We calculated effective hole mass and minimum direct gap for 10 crystals that contain phosphorus with revPBE, using GPAW. The table gives the results. The calculations use structures relaxed with PBE. Mean atomic masses follow from the chemical formulas and are not results of the calculations.

| crystal | structure | mean atomic mass (u) | hole mass (mₑ) | minimum direct gap (eV) |
|---|---|---|---|---|
| AlB2SbP2 | P3m1 | 38.7 | 0.281 | 0.941 |
| Al5InP6 | Cm | 36.3 | 0.414 | 1.963 |
| AlGa4P5 | Imm2 | 46.1 | 0.238 | 1.852 |
| BaSrMg4P4 | P-3m1 | 44.6 | 0.352 | 1.715 |
| AlGaInP3 | P3m1 | 50.7 | 0.245 | 1.116 |
| B4SbAs2P | P-42m | 43.2 | 0.243 | 0.999 |
| Al5GaP6 | Cm | 32.5 | 0.417 | 2.096 |
| Al4SbAs2P | P-42m | 51.3 | 0.230 | 0.682 |
| Al4GaAs2P3 | Imm2 | 42.0 | 0.400 | 1.530 |
| LiMgP | Pnma | 20.7 | 0.339 | 1.183 |

The minimum direct gap ranges from 0.682 eV for Al4SbAs2P to 2.096 eV for Al5GaP6. Crystals with a larger effective hole mass mostly have a larger minimum direct gap. Against this tendency, AlB2SbP2 has a larger effective hole mass than AlGa4P5 (0.281 mₑ against 0.238 mₑ) and still a smaller minimum direct gap (0.941 eV against 1.852 eV). Of the crystals listed, 3 contain antimony. Their mean minimum direct gap is 0.874 eV, compared with 1.636 eV for the others.